**Formation energies for a set of crystals of space group C222**

For 16 crystals of space group C222, the formation energies below were calculated with PBE in GPAW. The mean atomic mass is not a calculated result. It follows from the formula.

\begin{tabular}{lrr}
\hline
crystal & mean atomic mass (u) & formation energy (eV/atom) \\
\hline
In8NiAu & 117.4 & -0.0856 \\
AlGa5Sb6 & 92.2 & -0.1749 \\
Sc3Ge2SbTe4Se4 & 87.7 & -0.7400 \\
ZrHfSn2S8 & 63.6 & -0.8256 \\
In8AuPd & 122.2 & -0.1701 \\
Al8Cu2PtIr & 60.9 & -0.4251 \\
ZrHfW2O8 & 63.8 & -2.4481 \\
Ti3MoN2 & 44.6 & -1.0440 \\
Si2CO6 & 18.2 & -1.9909 \\
ZrHfTa2O8 & 63.3 & -2.9177 \\
AuHgGe8 & 97.9 & 0.2226 \\
AuHgSn8 & 134.7 & 0.0094 \\
Hf3VSi8 & 67.6 & -0.4603 \\
AuHgPb8 & 205.5 & 0.0079 \\
NbSi2O6 & 27.2 & -2.4844 \\
Al8Cu2AgPt & 53.8 & -0.2488 \\
\hline
\end{tabular}

Of these, AuHgGe8 has the highest formation energy (0.2226 eV/atom) and ZrHfTa2O8 the lowest formation energy (−2.9177 eV/atom). As a tendency, the formation energy is higher where the mean atomic mass is higher. The tendency does not hold for ZrHfW2O8 against Al8Cu2AgPt. With a mean atomic mass of 63.8 u against 53.8 u, ZrHfW2O8 still has a formation energy of −2.4481 eV/atom, which is lower than the −0.2488 eV/atom of Al8Cu2AgPt.